This table holds mean nearest-neighbour distance and band gap of 15 crystals of space group Cm. Each value is an LDA result from VASP.

| crystal | mean nearest-neighbour distance (Å) | band gap (eV) |
|---|---|---|
| Si3Ge5 | 2.38 | 0.167 |
| Pt5Mo | 2.71 | 0.000 |
| ScGaN2 | 1.97 | 2.047 |
| AlIn4As2P3 | 2.50 | 0.412 |
| WSiSn | 2.65 | 0.000 |
| InCuSn | 2.69 | 0.000 |
| InNiSn | 2.61 | 0.000 |
| TaWMoAs2P | 2.50 | 0.000 |
| SiGe7 | 2.42 | 0.198 |
| Cd3PbSe4 | 2.63 | 0.908 |
| Al3CuAg | 2.61 | 0.000 |
| Ge3C5 | 1.77 | 0.953 |
| Bi5SbTe5Se4 | 2.94 | 0.150 |
| ScInN2 | 2.10 | 1.464 |
| Ge2TeS | 2.58 | 0.396 |

Cd3PbSe4 and Al3CuAg have nearly the same mean nearest-neighbour distance, 2.63 Å and 2.61 Å. Their band gap differs clearly: 0.908 eV against 0.000 eV. Mostly, the band gap is smaller in crystals whose mean nearest-neighbour distance is larger. The tendency does not always hold. For Cd3PbSe4, the mean nearest-neighbour distance is larger than for TaWMoAs2P (2.63 Å against 2.50 Å), and still its band gap is larger (0.908 eV against 0.000 eV). Split the table into the 3 crystals that contain tin and the rest. The mean band gap is 0.000 eV in the first group and 0.558 eV in the second.